The table lists the formation energy and mean nearest-neighbour distance of 9 crystals with the fluorite structure, calculated with vdW-DF-C09 in SIESTA 5.4.2.

```
crystal,formation energy (eV/atom),mean nearest-neighbour distance (Å)
CaSi2,0.3566,2.85
PtSi2,-0.4023,2.52
PdSi2,-0.1830,2.52
NiSi2,-0.3699,2.35
NiCu2,0.5962,2.34
SnO2,-1.6295,2.23
ZrO2,-3.7343,2.20
HfO2,-3.7772,2.18
TiO2,-3.1696,2.07
```

Of all crystals in the table, CaSi2 has the largest mean nearest-neighbour distance, at 2.85 Å. TiO2 has the smallest, at 2.07 Å. Crystals with a larger mean nearest-neighbour distance mostly also have a higher formation energy. One exception is PtSi2. Its mean nearest-neighbour distance is larger than that of NiCu2 (2.52 Å against 2.34 Å), but its formation energy, -0.4023 eV/atom, is lower than that of NiCu2, 0.5962 eV/atom. Although SnO2 and ZrO2 are close in mean nearest-neighbour distance, at 2.23 Å and 2.20 Å, their formation energy values of -1.6295 eV/atom and -3.7343 eV/atom are clearly different.